### Crystals of three elements: maximum zone-centre phonon frequency without LO shift and minimum optical phonon frequency

The table holds 9 crystals of three elements. It lists their maximum zone-centre phonon frequency without LO shift and minimum optical phonon frequency. UPET 0.3.1 was used to compute these with PET-OMat-S.

| crystal | max. phonon at Γ, no LO shift (cm⁻¹) | min. optical phonon at Γ (cm⁻¹) |
|---|---|---|
| Sc4Se3S (Pm-3m) | 245.48 | -32 |
| Nb2CN (P-3m1) | 689.54 | 168 |
| InNi2Au2 (P3m1) | 240.47 | 13 |
| Ga3SbP2 (P3m1) | 344.30 | 48 |
| YReSi (P4/nmm) | 334.83 | -113 |
| MgSnN2 (P-4m2) | 572.89 | 192 |
| Ti3Cu5Mo2 (P3m1) | 266.50 | -55 |
| V8Co3Ni (Pm-3m) | 277.15 | -57 |
| TiAl2Rh (Pmc2_1) | 375.09 | 57 |

The minimum optical phonon frequency mostly grows with the maximum zone-centre phonon frequency without LO shift. A few crystals may break this pattern. An exception: YReSi has a maximum zone-centre phonon frequency without LO shift of 334.83 cm⁻¹, above the 240.47 cm⁻¹ of InNi2Au2. Its minimum optical phonon frequency, -113 cm⁻¹, is lower than the 13 cm⁻¹ of InNi2Au2. Compare also V8Co3Ni with Sc4Se3S. The maximum zone-centre phonon frequency without LO shift is higher for V8Co3Ni, at 277.15 cm⁻¹ against 245.48 cm⁻¹. The minimum optical phonon frequency does not follow. For V8Co3Ni it is -57 cm⁻¹, and for Sc4Se3S it is -32 cm⁻¹, so it is lower for V8Co3Ni. Of all crystals here, MgSnN2 has the highest minimum optical phonon frequency. Its value is 192 cm⁻¹. The lowest minimum optical phonon frequency is that of YReSi, at -113 cm⁻¹.

In the phonon table, imaginary frequencies appear with a minus sign. Where one appears, the structure is not stable in this form.